## On the change in volume per atom, maximum gap near the Fermi level and maximum atomic spin moment of copper-doped crystals

Each of the 12 copper-doped crystals in the table has been treated with PBEsol in the unnamed code, and the change in volume per atom, maximum gap near the Fermi level and maximum atomic spin moment given there are the results of these calculations.

```
crystal    crystal structure                      defect  change in volume (%)  max. gap near the Fermi level (eV)  max. spin moment of an atom (μB)
HfO2                  Pca2_1  Cu-doped, cell of 24 atoms                 −1.40                                3.63                               0.3
SiC                     P3m1  Cu-doped, cell of 70 atoms                  0.35                                1.05                               0.5
MgGeO3                   R-3  Cu-doped, cell of 40 atoms                  0.03                                2.17                               0.6
BaNiO3                P6_3mc  Cu-doped, cell of 30 atoms                  0.43                                0.55                               0.4
GaN                 wurtzite  Cu-doped, cell of 36 atoms                 −0.01                                1.27                               0.7
BN                  wurtzite  Cu-doped, cell of 48 atoms                  3.07                                4.35                               0.6
MgZnO2                  P3m1  Cu-doped, cell of 32 atoms                 −0.18                                0.79                               0.6
ZnAg2SiO4                 Pc  Cu-doped, cell of 32 atoms                 −0.49                                0.29                               0.5
ZnMoO4                  P2/c  Cu-doped, cell of 24 atoms                 −0.35                                1.02                               0.6
MgPbO3                   R3c  Cu-doped, cell of 40 atoms                 −0.11                                0.59                               0.7
GeO2                P4_12_12  Cu-doped, cell of 24 atoms                 −0.16                                2.29                               1.0
Mg2ZnO3                P-3m1  Cu-doped, cell of 48 atoms                 −0.04                                1.32                               0.6
```

In this set, knowing the change in volume per atom of a crystal says little about its maximum gap near the Fermi level.